Listed below are 13 crystals that contain tin together with their formation energy and mean nearest-neighbour distance, as obtained from calculations with PBE in VASP. The mean atomic mass in the table is not a calculated result but follows directly from the chemical formula.

```
crystal              mean atomic mass (u)  formation energy (eV/atom)  mean nearest-neighbour distance (Å)
Ni3Cu3Sn2 (Pm)                       75.5                       −0.10                               2.5857
Cd2SnF6 (Cmcm)                       50.8                       −2.19                               2.4108
MgAuSn (P6_3mc)                     113.3                       −0.35                               2.7772
CsSnBrCl2 (P4/mmm)                   80.5                       −1.42                               3.0724
Ni6Sn2B (P-62m)                      66.7                       −0.17                               2.2820
SiSn8C (Imm2)                        99.0                        0.38                               2.6444
SiGeSn4As8 (Pm)                      83.9                        0.15                               2.5352
Ba4Sn3PbO12 (Im-3m)                  65.2                       −2.04                               2.2692
Ti3SnS8 (P-4m2)                      43.2                       −0.75                               2.4310
Ag2SnPbI6 (P4/m)                    130.3                       −0.25                               3.1869
GaCu6Sn (P-6m2)                      71.2                       −0.03                               2.6162
Si2GeSnO8 (P3)                       31.3                       −2.11                               1.6911
In3CuAg2Sn2 (Pm)                    107.6                        0.04                               2.7608
```

In general, the mean atomic mass is higher where the mean nearest-neighbour distance is larger. Against this tendency, CsSnBrCl2 has a larger mean nearest-neighbour distance than SiSn8C (3.0724 Å and 2.6444 Å) but a lower mean atomic mass (80.5 u and 99.0 u). Of all crystals listed, Ag2SnPbI6 shows the largest mean nearest-neighbour distance (3.1869 Å). At the other end of the range stands Si2GeSnO8, with 1.6911 Å.